This table gives the net spin moment per atom and mean nearest-neighbour distance of 12 crystals of three elements as calculated with PBEsol in the unnamed code.

```
crystal   structure  net moment per atom (μB)  mean nearest-neighbour distance (Å)
BaMnSn2      I4/mmm                     0.000                                2.971
CoCu2Ag      I4/mmm                     0.366                                2.584
CoNiPd4      P4/nmm                     0.699                                2.577
TiCr3Se6         R3                     0.201                                2.468
VFeGe         P-62m                     0.522                                2.399
MnCrAs2      Pmc2_1                     0.754                                2.355
Mg3MnO4        C2/m                     0.000                                2.109
LiCuO2         R-3m                     0.000                                2.020
GdNbO4       I4_1/a                     1.167                                1.953
TiGaO3          R3c                     0.198                                1.942
Ca2Mn3O8       C2/m                     0.692                                1.932
CrBO3          R-3c                     0.600                                1.502
```

With a mean nearest-neighbour distance of 1.953 Å for GdNbO4 and 1.932 Å for Ca2Mn3O8, the two crystals are almost alike in this respect, yet their net spin moment per atom differs markedly, 1.167 μB compared with 0.692 μB. Sorting by mean nearest-neighbour distance does not put the net spin moment per atom values into any recognisable order.